Densities of states near the Fermi level for a set of crystals that contain nitrogen

For 18 crystals that contain nitrogen I calculated the densities of states near the Fermi level with PBEsol, running the calculations in SIESTA 5.4.2. The table lists the results. All structures come from an earlier relaxation with PBE, and I used them as they were. The column with the mean atomic mass comes from the formulas, not from the calculations.

```
crystal     structure  DOS within 0.2 eV of the Fermi level (states/eV per atom)  mean atomic mass (u)
TaN           WC type                                                      0.036                    97
TaWCN            Pmm2                                                      0.124                    98
Al3Ga2AsN4        R3m                                                      0.140                    35
AlInSbN           R3m                                                      0.246                    69
ZrHf2CN2         P3m1                                                      0.275                    81
Ti2Cr2MoN5        R3m                                                      0.354                    37
WMoN2            P3m1                                                      0.355                    77
HfTi2Cr2N5        R3m                                                      0.366                    45
TiN         NiAs type                                                      0.368                    31
Ti3AlN4         Pm-3m                                                      0.375                    28
Zr2AlN       P6_3/mmc                                                      0.385                    56
Ti3NbN4        P4/mmm                                                      0.418                    37
HfTi4N5          I4/m                                                      0.421                    44
WMoN2            Pnnm                                                      0.441                    77
HfTiN            Cmmm                                                      0.461                    80
TaNbCN           Pmm2                                                      0.528                    75
Ni3N           P6_322                                                      0.610                    48
HfCrN            Cmmm                                                      0.787                    81
```

The mean atomic mass and the density of states near the Fermi level appear unrelated in this set of crystals. The density of states near the Fermi level is highest for HfCrN, at 0.787 states/eV per atom, and lowest for TaN, at 0.036 states/eV per atom. Whether each of these crystals can be made is not something these calculations can tell. A few exist only on paper.